Films that contain silver: band gap, ionisation energy and electron affinity

What we had here were 7 films that contain silver, and for each of them we calculated the band gap, ionisation energy and electron affinity with LDA, using SIESTA. Before any of this, the crystal structures had been relaxed with PBEsol.

| crystal | crystal structure | film | band gap (eV) | ionisation energy (eV) | electron affinity (eV) |
|---|---|---|---|---|---|
| Ag2CO3(001) | P2_1/m | 14.8 Å | 0.79 | 6.4 | 5.60 |
| AgI(110) | rock salt | 6.3 Å | 0.26 | 5.1 | 4.80 |
| YAgTe2(100) | P-42_1m | 13.8 Å | 0.82 | 5.4 | 4.60 |
| Ag2Se(100) | P2_12_12_1 | 9.0 Å | 0.96 | 5.5 | 4.57 |
| BaTiAg2Se4(001) | I222 | 12.6 Å | 0.72 | 5.2 | 4.51 |
| AgBi2S3Cl(010) | P2_1/m | 4.0 Å | 1.45 | 5.5 | 4.07 |
| NaAgBrCl(11-20) | R3m | 4.1 Å | 2.82 | 6.0 | 3.17 |

Of all the crystals, NaAgBrCl(11-20) had the largest band gap, 2.82 eV, and AgI(110) had the smallest band gap, 0.26 eV. When we lined up band gap against electron affinity, the crystals with a larger band gap mostly had a smaller electron affinity, though not in every case. One exception was YAgTe2(100) against BaTiAg2Se4(001). YAgTe2(100) had the larger band gap (0.82 eV against 0.72 eV), yet its electron affinity was larger, 4.60 eV against 4.51 eV.